A table of effective hole mass, band gap and mean nearest-neighbour distance for crystals that contain sulfur

Below are the effective hole mass, band gap and mean nearest-neighbour distance of 6 crystals that contain sulfur. All values were calculated with PBEsol in VASP. The band gaps here come from PBEsol, which usually gives smaller values than measurements.

| crystal | structure | hole mass (mₑ) | band gap (eV) | mean nearest-neighbour distance (Å) |
|---|---|---|---|---|
| Mg8Hg4Te7Se4S | P3m1 | 0.132 | 0.302 | 2.6487 |
| Cd7Se6S | Imm2 | 0.151 | 0.506 | 2.6049 |
| Ca2MgS3 | P-3m1 | 0.499 | 2.328 | 2.7203 |
| Zn2SnS3 | P3m1 | 0.508 | 0.385 | 2.3802 |
| MgIn4HgS8 | F-43m | 1.143 | 0.863 | 2.5361 |
| RbSO2F | P2_1/m | 3.889 | 4.102 | 1.8321 |

The effective hole mass and the band gap tend to rise together: a larger effective hole mass usually goes with a larger band gap. An exception is Zn2SnS3, whose effective hole mass of 0.508 mₑ is larger than that of Cd7Se6S (0.151 mₑ), while its band gap, 0.385 eV, is smaller than that of Cd7Se6S, 0.506 eV. RbSO2F has the largest band gap in the table, 4.102 eV, and Mg8Hg4Te7Se4S has the smallest, 0.302 eV. Ca2MgS3 and Zn2SnS3 have nearly the same effective hole mass (0.499 mₑ and 0.508 mₑ) but clearly different band gaps (2.328 eV and 0.385 eV).